This table contains effective hole mass and minimum direct gap of 7 crystals that contain zinc, computed at the r2SCAN level with VASP. The crystal structures had been relaxed beforehand with LDA.

```
crystal            hole mass (mₑ)  minimum direct gap (eV)
Mg6ZnCdSe8 (Cmmm)            0.44                      0.8
Mg3ZnSe4 (P4/mmm)            0.46                      1.4
Mg6ZnCdS8 (Cmmm)             0.48                      1.5
MgZnSe2 (R3m)                0.38                      2.4
MgZnSn2O6 (R3)               1.98                      3.0
MgZnGe2O6 (R3)               2.09                      4.0
MgZnSi2O6 (R3)               2.06                      5.8
```

Crystals with a larger minimum direct gap mostly have a larger effective hole mass as well. An exception is seen for MgZnSe2 and Mg3ZnSe4: MgZnSe2 has the larger minimum direct gap of the two (2.4 eV against 1.4 eV), yet its effective hole mass is smaller (0.38 mₑ against 0.46 mₑ). No monotonic trend in effective hole mass is found down the group in the series MgZnSi2O6 2.06 mₑ, MgZnGe2O6 2.09 mₑ, MgZnSn2O6 1.98 mₑ, in which only one element is varied.